This table gives 11 point defects in crystals that contain manganese with their density of states near the Fermi level and maximum atomic spin moment, calculated in VASP with r2SCAN. The input structures are PBEsol relaxed structures.

| crystal | crystal structure | defect | DOS within 0.4 eV of the Fermi level (states/eV per atom) | max. spin moment of an atom (μB) |
|---|---|---|---|---|
| Mn2CdSi | P4/mmm | 25% In | 0.593 | 2.8 |
| Mn3CuAs2 | P4mm | 25% P | 0.415 | 3.7 |
| TaNbMn4 | F-43m | Nb vacancy, cell of 23 atoms | 0.961 | 1.8 |
| MnB2 | P6/mmm | Mn vacancy, cell of 23 atoms | 0.219 | 2.9 |
| MnNiP | P-62m | 16.7% Cu | 0.581 | 3.0 |
| MnGaCo2 | Heusler | Mn vacancy, cell of 31 atoms | 0.767 | 3.1 |
| ScMnAsO | P4/nmm | Cd-doped, cell of 32 atoms | 0.443 | 2.4 |
| Sc2MnPt9 | P4/mmm | Mn-on-Sc antisite, cell of 24 atoms | 0.684 | 4.1 |
| MnAlGe | P4/nmm | Mn-on-Al antisite, cell of 24 atoms | 0.378 | 3.8 |
| MnFeNi4Pd2 | P4/mmm | 25% Cu, +0.5% biaxial strain in the (001) plane | 0.531 | 3.8 |
| MnCoNi6 | P4/mmm | N interstitial, cell of 33 atoms | 0.811 | 3.6 |

Sorting by maximum atomic spin moment gives no clear trend in density of states near the Fermi level. The highest density of states near the Fermi level belongs to the Nb vacancy in TaNbMn4 (0.961 states/eV per atom), the lowest density of states near the Fermi level to the Mn vacancy in MnB2 (0.219 states/eV per atom).